For 8 crystals of space group R-3m that contain oxygen, the table shows elastic constant C33 and elastic constant C13. These are results of PBE calculations run in SIESTA. The column of mean atomic mass needs no calculation, only the formula.

```
crystal   mean atomic mass (u)  C33 (GPa)  C13 (GPa)
Na2Sn2O3                 47.34         73        8.4
BaHgO2                   92.48        133       40.3
LiRhO2                   35.46        150       61.9
LiCoO2                   24.47        215       65.7
InAgO2                   63.67        270       74.8
LaOF                     57.97        170       77.4
InCuO2                   52.59        289       92.9
NiO                      37.35        281      156.4
```

On the whole, the elastic constant C13 is higher where the elastic constant C33 is higher. Not every pair follows the tendency. LiCoO2 has a higher elastic constant C33 than LaOF (215 GPa and 170 GPa), but its elastic constant C13 is lower (65.7 GPa and 77.4 GPa). Of the crystals listed, NiO has the highest elastic constant C13 (156.4 GPa). The lowest belongs to Na2Sn2O3 (8.4 GPa).